Calculated longitudinal speed of sound and volume per atom for crystals of space group Pmm2

This table gives calculated longitudinal speed of sound and volume per atom of 9 crystals of space group Pmm2. The calculations were done with Stillinger-Weber in LAMMPS.

```
crystal      longitudinal speed of sound (km/s)  volume per atom (Å³)
Cd3HgSe2S2                                 4.09                 26.32
Cd8Te7Se                                   3.50                 33.15
Zn3HgTe2Se2                                3.95                 26.78
Zn4Te3S                                    4.53                 26.13
ZnCdHg2Te4                                 3.11                 32.34
Hg4Te3Se                                   2.81                 32.23
Zn4Te2SeS                                  4.88                 24.94
ZnHgSeS                                    4.01                 23.93
Cd4TeS3                                    4.41                 26.89
```

Crystals with higher longitudinal speeds of sound mostly have smaller volumes per atom. Compare Cd8Te7Se and Hg4Te3Se. With 3.50 km/s, the longitudinal speed of sound of Cd8Te7Se is higher than the 2.81 km/s of Hg4Te3Se, yet its volume per atom, 33.15 Å³, is larger than 32.23 Å³. The 5 crystals that contain sulfur have a mean longitudinal speed of sound of 4.38 km/s, the others one of 3.34 km/s.